**Survey of elastic constant C33 and density of states near the Fermi level across crystals that contain gold**

The table lists 11 crystals that contain gold with their elastic constant C33 and density of states near the Fermi level. All values were calculated with PBEsol in the unnamed code.

| crystal | structure | C33 (GPa) | DOS within 0.2 eV of the Fermi level (states/eV per atom) |
|---|---|---|---|
| NiAuSn | I4/mmm | 215 | 0.662 |
| ScGaAu | P6_3mc | 102 | 0.558 |
| InAu4Sn2Sb | I4/mmm | 176 | 0.420 |
| InAu2PdSb | P3m1 | 103 | 0.419 |
| AlAu | R-3m | 243 | 0.347 |
| InAu2Sn | P-6m2 | 156 | 0.311 |
| BaAl2AuGe | I4mm | 108 | 0.304 |
| Ag2AuSn | P-3m1 | 149 | 0.300 |
| Ag2AuSn | P-6m2 | 150 | 0.286 |
| InAuPd2 | P4/mmm | 220 | 0.179 |
| Cs2AuPBr6 | P4/mmm | 33 | 0.139 |

Knowing the elastic constant C33 of a crystal in this table does not tell us much about its density of states near the Fermi level.